# Crystals that contain aluminium: band gap, elastic constant C33 and elastic constant C12

The table lists the band gap, elastic constant C33 and elastic constant C12 of 6 crystals that contain aluminium, calculated with PBEsol+D3 in SIESTA 5.4.2.

| crystal | band gap (eV) | C33 (GPa) | C12 (GPa) |
|---|---|---|---|
| AlTlSe2 (I4/mcm) | 0.35 | 103 | 22.4 |
| AlCuSe2 (R-3m) | 1.07 | 261 | 30.4 |
| AlGa2As3 (P3m1) | 0.87 | 145 | 45.0 |
| AlAgO2 (R-3m) | 1.49 | 522 | 79.9 |
| AlAgO2 (I-42d) | 0.66 | 123 | 127.2 |
| GaAlN2 (P3m1) | 2.94 | 392 | 137.6 |

GaAlN2 had the largest band gap in the table (2.94 eV), and AlTlSe2 had the smallest band gap (0.35 eV). As a tendency, the elastic constant C33 was higher for crystals with a larger band gap. GaAlN2 was an exception when compared with AlAgO2 (R-3m). Its band gap was larger, 2.94 eV against 1.49 eV, and yet its elastic constant C33 was lower, 392 GPa against 522 GPa.